Below are the Drude plasma energy and mean nearest-neighbour distance of 7 elemental crystals. All values come from r2SCAN+rVV10 calculations run in the unnamed plane-wave code.

| crystal | structure | Drude plasma energy (eV) | mean nearest-neighbour distance (Å) |
|---|---|---|---|
| Ag | fcc | 9.41 | 2.88 |
| Pd | fcc | 7.40 | 2.75 |
| Pd | P6_3/mmc | 5.88 | 2.74 |
| Rh | P6_3/mmc | 8.34 | 2.68 |
| Rh | hcp | 8.54 | 2.67 |
| Rh | bcc | 8.94 | 2.64 |
| Cu | fcc | 9.30 | 2.52 |

For the mean nearest-neighbour distance, the range runs from 2.52 Å for Cu up to 2.88 Å for Ag. The Drude plasma energy and the mean nearest-neighbour distance appear unrelated in this table, at least in any clear way.